For each of 14 crystals of space group P4/mmm, the table gives volume per atom, density of states near the Fermi level and elastic constant C33. The values come from calculations with LDA, carried out in the unnamed plane-wave code.

```
crystal    volume per atom (Å³)  DOS within 0.2 eV of the Fermi level (states/eV per atom)  C33 (GPa)
Mn4Co3Pt                   11.5                                                      1.011      310.9
Sr2TiBiO6                  13.4                                                      0.092      308.4
TlAg                       20.7                                                      0.343       78.8
Al3Co                      13.5                                                      0.445      168.3
Mn6NiIrN2                   9.8                                                      1.152      674.7
Mn4FeCo3                   10.6                                                      1.107      327.5
ReMoO6                     13.1                                                      0.152      670.6
Ca2TiRuO6                  11.0                                                      0.314      442.6
ZnCo6GeC2                   9.7                                                      0.564      480.9
CdAg                       17.4                                                      0.247      117.6
ZnHg                       17.8                                                      0.266      158.4
Sr2TiNbO6                  12.1                                                      0.199      398.9
ZnCr6GeC2                  10.7                                                      0.998      521.8
TiRuPb2O6                  11.7                                                      0.369      375.9
```

The elastic constant C33 is highest for Mn6NiIrN2 (674.7 GPa) and lowest for TlAg (78.8 GPa). A larger volume per atom mostly goes with a lower elastic constant C33 in this set. Against the trend, ReMoO6, although its volume per atom (13.1 Å³) is larger than that of Mn4FeCo3 (10.6 Å³), has an elastic constant C33 of 670.6 GPa, which is higher than the 327.5 GPa of Mn4FeCo3.